# Electron affinity, surface energy, minimum direct gap and mean nearest-neighbour distance for a set of films with (11-20) faces

This section collects electron affinity, surface energy, minimum direct gap and mean nearest-neighbour distance for 12 films with (11-20) faces. The values are results of PBE calculations carried out with VASP.

\begin{tabular}{lrrrrrr}
\hline
crystal & crystal structure & film & electron affinity (eV) & surface energy (J/m²) & minimum direct gap (eV) & mean nearest-neighbour distance (Å) \\
\hline
ZnSnN2(11-20) & R3m & 5.1 Å & 4.99 & 1.216 & 0.310 & 1.982 \\
LuAlO3(11-20) & R3c & 5.2 Å & 2.70 & 1.213 & 3.352 & 1.923 \\
Al5AsP4(11-20) & R3m & 7.9 Å & 4.32 & 0.827 & 1.485 & 2.358 \\
AlGaSbP(11-20) & P3m1 & 6.2 Å & 4.55 & 0.453 & 0.838 & 2.438 \\
GaInP2(11-20) & P3m1 & 4.0 Å & 3.73 & 0.433 & 1.994 & 2.365 \\
Ga2In3As4P(11-20) & R3m & 4.2 Å & 3.65 & 0.376 & 1.732 & 2.486 \\
MgCdTe2(11-20) & R3m & 9.3 Å & 3.73 & 0.252 & 1.855 & 2.785 \\
KNaCl2(11-20) & R-3m & 10.6 Å & 1.65 & 0.251 & 4.289 & 2.855 \\
K5BrCl4(11-20) & R-3m & 9.1 Å & 1.58 & 0.238 & 4.041 & 3.098 \\
CsRbF2(11-20) & R-3m & 4.2 Å & 0.96 & 0.208 & 4.431 & 2.671 \\
CsKBr2(11-20) & R-3m & 5.0 Å & 1.58 & 0.146 & 4.080 & 3.244 \\
CsBiF6(11-20) & R-3 & 12.4 Å & 6.64 & 0.066 & 2.860 & 2.175 \\
\hline
\end{tabular}

The largest minimum direct gap in the table belongs to CsRbF2(11-20), at 4.431 eV, and the smallest to ZnSnN2(11-20), at 0.310 eV. There is a general tendency for the electron affinity to be smaller in crystals whose minimum direct gap is larger. Not every pair follows the rule. For CsBiF6(11-20) the minimum direct gap is 2.860 eV and for Al5AsP4(11-20) it is 1.485 eV, yet the electron affinity of CsBiF6(11-20) (6.64 eV) is larger than that of Al5AsP4(11-20) (4.32 eV).